Computed values of density and volume per atom across crystals that contain cadmium

Calculations with PBE in the unnamed code were carried out for 9 crystals that contain cadmium. The table gives the resulting density and volume per atom. The mean atomic mass is obtained from the composition and does not depend on the calculations.

| crystal | structure | density (g/cm³) | volume per atom (Å³) | mean atomic mass (u) |
|---|---|---|---|---|
| MgCdSe | P4/mmm | 4.03 | 29.6 | 71.90 |
| CdGa2Se4 | I-4 | 4.99 | 27.0 | 81.11 |
| Al4Cd | F-43m | 3.24 | 22.6 | 44.07 |
| Cd4Se3 | P3m1 | 5.43 | 30.0 | 98.08 |
| Cd2TeSe5 | Pmm2 | 4.28 | 36.2 | 93.41 |
| Zn2CdSe3 | I4/mmm | 5.16 | 25.7 | 80.01 |
| Cd4Se3S | P3m1 | 5.18 | 28.8 | 89.83 |
| Be3Cd2O3 | R-3m | 4.46 | 14.0 | 37.48 |
| BeCd3Te4 | Pmn2_1 | 5.51 | 32.2 | 107.08 |

At the two ends of the range in density are Al4Cd, with 3.24 g/cm³, and BeCd3Te4, with 5.51 g/cm³. Crystals with a higher density tend to have a higher mean atomic mass as well, although the relation is not strict. One departure from the trend concerns Zn2CdSe3 and Cd2TeSe5. With a density of 5.16 g/cm³, Zn2CdSe3 lies above Cd2TeSe5 at 4.28 g/cm³, but its mean atomic mass, 80.01 u, is lower than that of Cd2TeSe5, 93.41 u. Although the atoms of Cd2TeSe5 are heavier, it is the less dense of the two because they occupy more space, with a volume per atom of 36.2 Å³ against 25.7 Å³ for Zn2CdSe3. Another exception is found for Be3Cd2O3 and MgCdSe. Although Be3Cd2O3 has the higher density, at 4.46 g/cm³ against 4.03 g/cm³, its mean atomic mass of 37.48 u is lower than the 71.90 u obtained for MgCdSe. The atoms of MgCdSe occupy more room than those of Be3Cd2O3 (29.6 Å³ against 14.0 Å³ per atom). This accounts for the lower density of MgCdSe, even though its atoms are heavier.